## Maximum zone-centre phonon frequency without LO shift, bulk modulus, minimum optical phonon frequency and Young's modulus of crystals that contain molybdenum

These 11 crystals that contain molybdenum are listed with their maximum zone-centre phonon frequency without LO shift, bulk modulus, minimum optical phonon frequency and Young's modulus, which we calculated with PET-OMat-S in UPET 0.3.1.

| crystal | structure | max. phonon at Γ, no LO shift (cm⁻¹) | bulk modulus (GPa) | min. optical phonon at Γ (cm⁻¹) | Young's modulus (GPa) |
|---|---|---|---|---|---|
| WMo3N4 | C2/m | 567.67 | 347.4 | 83.62 | 538 |
| Nb3MoN4 | Pmm2 | 632.44 | 328.6 | 174.30 | 447 |
| Ta2MoCN2 | Amm2 | 734.88 | 304.5 | 166.08 | 415 |
| TaNbMoC3 | Imm2 | 654.53 | 301.3 | 82.18 | 440 |
| W3MoN4 | P3m1 | 709.41 | 288.5 | 48.75 | 215 |
| ZrHfMo2O8 | Pmmm | 661.53 | 250.6 | 102.19 | 341 |
| TiNbMoC2 | R3m | 625.26 | 225.1 | 137.13 | 292 |
| W2MoSi6 | C222 | 414.20 | 207.5 | 142.22 | 319 |
| NiMoP2 | P-3m1 | 367.18 | 187.4 | 153.08 | 258 |
| MoSiGe | Pmn2_1 | 385.24 | 165.3 | 115.43 | 267 |
| Al6CuIrMo | I4mm | 338.71 | 105.7 | 81.08 | 82 |

The highest maximum zone-centre phonon frequency without LO shift belongs to Ta2MoCN2, at 734.88 cm⁻¹, and the lowest maximum zone-centre phonon frequency without LO shift to Al6CuIrMo, at 338.71 cm⁻¹. Crystals with a higher maximum zone-centre phonon frequency without LO shift tend to have a higher bulk modulus as well, though not in every case. Compare W3MoN4 and WMo3N4. The maximum zone-centre phonon frequency without LO shift of W3MoN4 is higher (709.41 cm⁻¹ against 567.67 cm⁻¹), but its bulk modulus is lower (288.5 GPa against 347.4 GPa). A further case that does not fit is ZrHfMo2O8 against Nb3MoN4. Here ZrHfMo2O8 has the higher maximum zone-centre phonon frequency without LO shift, 661.53 cm⁻¹ to 632.44 cm⁻¹, but its bulk modulus is lower, 250.6 GPa to 328.6 GPa. Nb3MoN4 and TiNbMoC2 match in maximum zone-centre phonon frequency without LO shift, 632.44 cm⁻¹ to 625.26 cm⁻¹, yet differ clearly in bulk modulus, 328.6 GPa to 225.1 GPa.

One limit of these calculations is that they do not show whether the crystals can be made. Some of them are purely on paper.